# Computed minimum direct gaps of crystals that contain tellurium

Calculations with HSE03 in VASP 6.6.1 gave minimum direct gaps for 11 crystals that contain tellurium. The table collects the results. Before these calculations, all structures were relaxed with PBEsol. No calculation enters the mean atomic mass. It is fixed by the composition.

| crystal | structure | minimum direct gap (eV) | mean atomic mass (u) |
|---|---|---|---|
| Te2Se | C2 | 0.404 | 111 |
| Cd2TeSe | R3m | 0.914 | 108 |
| HgZnTe2 | P-4m2 | 0.753 | 130 |
| Li3TaTe2Se2 | Cmm2 | 2.908 | 77 |
| Cs2TeBr3Cl3 | R3m | 3.093 | 82 |
| MgTe | wurtzite | 3.081 | 76 |
| Zn3Cd2Te5 | R3m | 1.546 | 106 |
| K2TeBr3Cl3 | R3m | 2.999 | 61 |
| Na2TeBr3Cl3 | R3m | 2.982 | 58 |
| Rb2TeBr3Cl3 | R3m | 3.036 | 72 |
| Pb6Te2Se3S | P3m1 | 0.661 | 147 |

The table shows a tendency. As the minimum direct gap grows, the mean atomic mass mostly falls. One exception is Cs2TeBr3Cl3. Its minimum direct gap of 3.093 eV exceeds the 2.982 eV of Na2TeBr3Cl3. Its mean atomic mass, 82 u, is nevertheless higher than the 58 u of Na2TeBr3Cl3. Crystals that contain bromine number 4. Their minimum direct gap averages 3.027 eV. The rest average 1.467 eV. One element moves down its group in Na2TeBr3Cl3 2.982 eV, K2TeBr3Cl3 2.999 eV, Rb2TeBr3Cl3 3.036 eV, Cs2TeBr3Cl3 3.093 eV. The minimum direct gap climbs at every step.

A calculated crystal need not be one that can be made. Several of these exist only on paper.